Here are 15 crystals of space group R-3c, each with its lattice parameter c and minimum direct gap as calculated using LDA in VASP 6.6.1.

```
crystal     c (Å)  minimum direct gap (eV)
ScAlO3     12.278                     3.97
NbCuO3     14.177                     0.44
LaGaO3     13.157                     4.13
Sr3MgPtO6  11.011                     2.76
La2O3      15.152                     3.95
Sr3Mo2O9   13.193                     2.77
SrHfO3     13.876                     4.07
TeO3       13.081                     1.49
Sr3W2O9    13.266                     3.29
Ba3W2O9    13.694                     3.42
Sr3Te2O9   13.421                     2.28
SrSnO3     13.745                     2.33
LaYO3      14.261                     4.29
AgNO3      16.165                     1.43
Al2Se3     17.159                     1.45
```

Knowing the lattice parameter c of a crystal in this table tells one little about its minimum direct gap.